Calculated density, minimum optical phonon frequency and volume per atom of crystals of space group P4mm

The following table holds 10 crystals of space group P4mm. For each of them the density, minimum optical phonon frequency and volume per atom were calculated with PBEsol, and the program used was VASP.

| crystal | density (g/cm³) | min. optical phonon at Γ (cm⁻¹) | volume per atom (Å³) |
|---|---|---|---|
| AlCuO2 | 4.9 | -327.0 | 10.4 |
| Sc2AlInN4 | 5.4 | -103.6 | 11.0 |
| NiRuSi2 | 7.4 | 162.1 | 12.2 |
| LiNbO3 | 4.0 | 167.1 | 12.4 |
| SrTi2GeO6 | 4.6 | 64.2 | 12.8 |
| AlCoIrW | 14.7 | 132.3 | 13.0 |
| Cu3Se2 | 7.1 | 70.8 | 16.2 |
| NaLiAu2Se2 | 8.2 | -90.4 | 19.7 |
| RbInBrCl | 4.4 | -30.6 | 29.6 |
| WMoSe6 | 4.7 | -75.0 | 33.0 |

In this table, the volume per atom and the minimum optical phonon frequency show no clear relation to each other. If we take the 3 crystals that contain aluminium, their minimum optical phonon frequency averages -99.4 cm⁻¹. For the rest of the table the average is 38.3 cm⁻¹. The minimum optical phonon frequency is highest for LiNbO3, at 167.1 cm⁻¹, and lowest for AlCuO2, at -327.0 cm⁻¹.

Negative entries in this phonon table should not be read as ordinary frequencies. They mark imaginary frequencies, and an imaginary frequency tells us that the structure is not stable in the form given.